Crystals that contain vanadium: formation energy, bulk modulus and mean nearest-neighbour distance

In this exercise we look at 6 crystals that contain vanadium. For each one, the formation energy, bulk modulus and mean nearest-neighbour distance were calculated with r2SCAN, using VASP 6.6.1.

| crystal | structure | formation energy (eV/atom) | bulk modulus (GPa) | mean nearest-neighbour distance (Å) |
|---|---|---|---|---|
| VNi2 | Immm | -0.2259 | 232.19 | 2.50 |
| TiV3N4 | Pm-3m | -1.3795 | 325.06 | 2.07 |
| VPt2 | Immm | -0.6016 | 271.20 | 2.69 |
| Hf3VC4 | Pm-3m | -0.9070 | 258.77 | 2.27 |
| VRu | Imma | -0.2784 | 265.49 | 2.54 |
| NbV | CsCl type | 0.0600 | 180.35 | 2.74 |

Here the two properties run against each other: where the formation energy is higher, the bulk modulus is usually lower. A departure from this is found for VPt2 and Hf3VC4. Although the formation energy of VPt2 is higher (-0.6016 eV/atom versus -0.9070 eV/atom), its bulk modulus is higher (271.20 GPa versus 258.77 GPa). The formation energy ranges from -1.3795 eV/atom for TiV3N4 up to 0.0600 eV/atom for NbV.